# Crystals that contain vanadium: degree of spin polarisation near the Fermi level and density of states near the Fermi level

Calculations with LDA in VASP 6.6.1 supply the degree of spin polarisation near the Fermi level and density of states near the Fermi level of 15 crystals that contain vanadium, and these values make up the table below. Before these calculations, the structures were relaxed with a different method, r2SCAN. It should be kept in mind that the mean atomic mass follows from the formula alone and is not a computed result.

```
crystal    structure  mean atomic mass (u)  degree of spin polarisation (%)  DOS within 0.2 eV of the Fermi level (states/eV per atom)
V2Zn5Al         C222                    57                             6.82                                                      0.998
BaSrZrVO6      F-43m                    46                            64.30                                                      0.373
VCuCl2F         P2/m                    41                            99.36                                                      0.543
V2Zn5In         C222                    68                             4.58                                                      0.885
V2MnRuO6          R3                    35                            68.90                                                      0.721
V2CoRuO6          R3                    36                            82.89                                                      0.609
SrMgZrVO6      F-43m                    35                            57.06                                                      0.327
V2IrRuO6          R3                    49                            99.90                                                      0.652
TiV2RuO6          R3                    35                            74.38                                                      0.631
SrZrVPbO6      F-43m                    53                            68.73                                                      0.371
VCuBr2F         P2/m                    59                            99.57                                                      0.617
VCuI2F          P2/m                    77                            90.89                                                      0.711
SrCaZrVO6      F-43m                    37                            51.66                                                      0.358
Ti3VN4         Pm-3m                    31                            10.37                                                      0.579
V2Zn5Pt         C222                    78                            37.81                                                      0.894
```

No consistent connection between the density of states near the Fermi level and the degree of spin polarisation near the Fermi level can be discerned in these data. Of the crystals in the table, V2IrRuO6 has the highest degree of spin polarisation near the Fermi level, at 99.90 %, and V2Zn5In the lowest, at 4.58 %.